The values in the table are not measured but calculated: lattice parameter c, mean nearest-neighbour distance and minimum direct gap for 7 crystals with the rutile structure, obtained with rSCAN in VASP. Keep in mind that the mean atomic mass needs no calculation of this kind, since the formula alone fixes it.

| crystal | c (Å) | mean atomic mass (u) | mean nearest-neighbour distance (Å) | minimum direct gap (eV) |
|---|---|---|---|---|
| SiO2 | 2.6692 | 20.0 | 1.7593 | 6.48 |
| MgF2 | 3.0288 | 20.8 | 1.9674 | 8.09 |
| TiO2 | 2.9577 | 26.6 | 1.9499 | 2.15 |
| ZnF2 | 3.1314 | 34.5 | 2.0130 | 4.20 |
| ZrO2 | 3.2551 | 41.1 | 2.1017 | 4.09 |
| SnO2 | 3.1955 | 50.2 | 2.0560 | 1.73 |
| HfO2 | 3.2027 | 70.2 | 2.0751 | 4.53 |

Of the crystals in the table, ZrO2 has the largest lattice parameter c, 3.2551 Å, and SiO2 the smallest, 2.6692 Å. There is no exception: the crystal ranking by lattice parameter c matches the ranking by mean nearest-neighbour distance exactly. The series TiO2 2.9577 Å, ZrO2 3.2551 Å, HfO2 3.2027 Å shows that the lattice parameter c need not vary steadily down a group.